Table of minimum direct gap, ionisation energy and electron affinity for sheets that contain bismuth

Below are 15 sheets that contain bismuth. For each one the minimum direct gap, ionisation energy and electron affinity were calculated with PBE+D3(BJ), using VASP 6.6.1.

| crystal | form | minimum direct gap (eV) | ionisation energy (eV) | electron affinity (eV) |
|---|---|---|---|---|
| Bi4Se5S | 2 layers | 0.540 | 5.6 | 5.1 |
| BiAsN2F2 | single layer | 2.333 | 6.1 | 3.7 |
| Bi4BrCl3O4 | 2 layers | 2.565 | 7.3 | 4.8 |
| NbBiSe2S2 | single layer | 0.374 | 5.5 | 5.3 |
| BiSbTe3 | 3 layers | 0.342 | 4.7 | 4.4 |
| Bi4Te5Se | 2 layers | 0.565 | 5.0 | 4.5 |
| LiBiBr4 | 2 layers | 2.630 | 6.9 | 4.5 |
| BiIO | 3 layers | 1.879 | 6.3 | 4.7 |
| BiI3 | 4 layers | 2.414 | 6.3 | 4.0 |
| AgBiP2Se6 | 2 layers | 1.443 | 5.4 | 4.1 |
| Bi2TeSe2 | 3 layers | 0.650 | 5.4 | 4.8 |
| BiSbCl6 | single layer | 2.929 | 7.2 | 4.3 |
| Bi2Sb4Te3Se6 | single layer | 1.124 | 5.4 | 4.6 |
| Bi2S2O | single layer | 0.958 | 5.0 | 4.1 |
| Bi4Te3Se3 | single layer | 1.351 | 5.6 | 4.6 |

Bi4BrCl3O4 has the highest ionisation energy in the table, 7.3 eV. The lowest ionisation energy belongs to BiSbTe3, with 4.7 eV. The minimum direct gap and the ionisation energy mostly rise together. A crystal with a larger minimum direct gap usually has a higher ionisation energy. Bi2S2O has a larger minimum direct gap than NbBiSe2S2 (0.958 eV against 0.374 eV). Yet its ionisation energy is lower: 5.0 eV against 5.5 eV. AgBiP2Se6 and Bi4Se5S give a second exception. AgBiP2Se6 has the larger minimum direct gap, 1.443 eV against 0.540 eV. Yet its ionisation energy is lower, at 5.4 eV against 5.6 eV for Bi4Se5S. Now group the crystals. Those that contain tellurium number 5. Their ionisation energy averages 5.2 eV, against 6.2 eV for the others.